### Crystals of space group R-3m: density, lattice parameter a and formation energy

Below are density, lattice parameter a and formation energy of 13 crystals of space group R-3m, all computed with rVV10 in Quantum ESPRESSO 7.5.

```
crystal      density (g/cm³)   a (Å)  formation energy (eV/atom)
PbAs2Te2Se2              6.5  4.1325                      −0.184
Y4Te3                    5.6  4.1988                      −1.047
Bi4Te3                   8.0  4.5448                      −0.162
ZrAg                     8.0  3.0499                       0.090
CdCl2                    4.1  3.8912                      −1.276
PbBr2                    5.7  4.4451                      −1.173
Zr2HC                    6.2  3.3649                      −0.688
ScInN2                   6.3  3.2999                      −0.881
ScAlN2                   4.1  3.0749                      −1.606
NaYF4                    3.7  3.9381                      −3.817
Nb4Te3                   8.0  3.4710                       0.231
SnSb2Te4                 6.1  4.4247                      −0.175
Hf2HC                   12.3  3.3220                      −0.632
```

- Formation energy ranges from −3.817 eV/atom for NaYF4 to 0.231 eV/atom for Nb4Te3.
- By and large, the crystals with the higher density are also those with the higher formation energy.
- ScInN2 and SnSb2Te4 break the pattern. The density of ScInN2 is higher (6.3 g/cm³ against 6.1 g/cm³), but its formation energy is lower (−0.881 eV/atom against −0.175 eV/atom).
- The 5 crystals that contain tellurium have a mean formation energy of −0.267 eV/atom. The others average −1.248 eV/atom.